# Calculated electron affinity and minimum direct gap of films that contain gallium

This table collects calculated electron affinity and minimum direct gap for 20 films that contain gallium. The calculations were carried out in VASP with HSE06. The crystal structures had already been relaxed with PBEsol before these calculations were done.

| crystal | crystal structure | film | electron affinity (eV) | minimum direct gap (eV) |
|---|---|---|---|---|
| ScGaN2(11-20) | P3m1 | 5.0 Å | 2.5 | 2.69 |
| Sc2AlGaN4(110) | P4/mmm | 10.8 Å | 2.9 | 1.53 |
| Al2Ga2InP5(100) | I-4m2 | 3.9 Å | 3.5 | 2.58 |
| GaCuTe2(110) | I-42d | 4.2 Å | 3.5 | 2.19 |
| Al2GaSb3(11-20) | P3m1 | 4.4 Å | 3.5 | 2.02 |
| GaIn2As3(100) | I-4m2 | 4.2 Å | 3.6 | 1.88 |
| Ga2InSb3(100) | Imm2 | 8.8 Å | 3.7 | 1.33 |
| AlGaPN(11-20) | P3m1 | 5.2 Å | 3.7 | 2.49 |
| GaSb(110) | zinc blende | 13.0 Å | 3.8 | 1.45 |
| VGaC2(11-20) | P6_3mc | 8.2 Å | 3.8 | 1.25 |
| GaAs(110) | zinc blende | 22.0 Å | 3.8 | 1.56 |
| GaCuSe2(110) | I-42d | 9.9 Å | 3.8 | 2.06 |
| AlGaSbP(11-20) | P3m1 | 16.4 Å | 3.8 | 1.10 |
| Ga4InP5(11-20) | R3m | 7.8 Å | 3.8 | 2.39 |
| Sc2GaInO6(10-10) | P-3m1 | 5.8 Å | 4.0 | 3.21 |
| Ga2InCuO4(11-20) | P-6m2 | 4.5 Å | 4.0 | 1.27 |
| Cs2Ga2Br3Cl3(110) | Fmm2 | 15.0 Å | 4.2 | 1.83 |
| Al2GaAs3(100) | I-4m2 | 10.1 Å | 4.3 | 1.89 |
| AlGaInAs3(11-20) | P3m1 | 6.2 Å | 4.6 | 1.20 |
| GaPO4(100) | I-4 | 9.9 Å | 4.7 | 5.10 |

The minimum direct gap is largest for GaPO4(100), at 5.10 eV, and smallest for AlGaSbP(11-20), at 1.10 eV. No clear trend links the electron affinity to the minimum direct gap in this set of results. Sc2AlGaN4(110) and GaAs(110) have almost the same minimum direct gap (1.53 eV and 1.56 eV), but their electron affinity differs clearly, at 2.9 eV and 3.8 eV. Taking the 3 crystals that contain oxygen on their own gives a mean minimum direct gap of 3.19 eV, while the rest of the table averages 1.85 eV.